### A table of ionisation energy, net spin moment per atom, electron affinity and surface energy for films with (100) faces

We worked through 6 films with (100) faces in VASP, computing the ionisation energy, net spin moment per atom, electron affinity and surface energy of each with r2SCAN, and the results went into the table below.

```
crystal       crystal structure    film  ionisation energy (eV)  net moment per atom (μB)  electron affinity (eV)  surface energy (J/m²)
Mg4NiO5(100)               C2/m  17.1 Å                    4.36                     0.200                   4.346                    3.5
NbVO4(100)              P-42_1m   7.0 Å                    5.64                     0.222                   4.953                    1.3
NaNiO2(100)                C2/m   7.5 Å                    5.79                     0.250                   5.559                    1.3
NbCrO4(100)               I-4m2   3.9 Å                    5.87                     0.500                   4.175                    0.8
MnSeO3(100)                Pnma  12.0 Å                    5.81                     1.000                   3.842                    0.6
CsCrCl3(100)               C2/m  12.4 Å                    3.57                     0.800                   2.714                    0.1
```

We saw surface energy run against net spin moment per atom in the main, so that a larger net spin moment per atom usually went with a lower surface energy. Take MnSeO3(100) and CsCrCl3(100). MnSeO3(100) had a larger net spin moment per atom (1.000 μB vs. 0.800 μB) but a higher surface energy (0.6 J/m² vs. 0.1 J/m²), which went against the trend.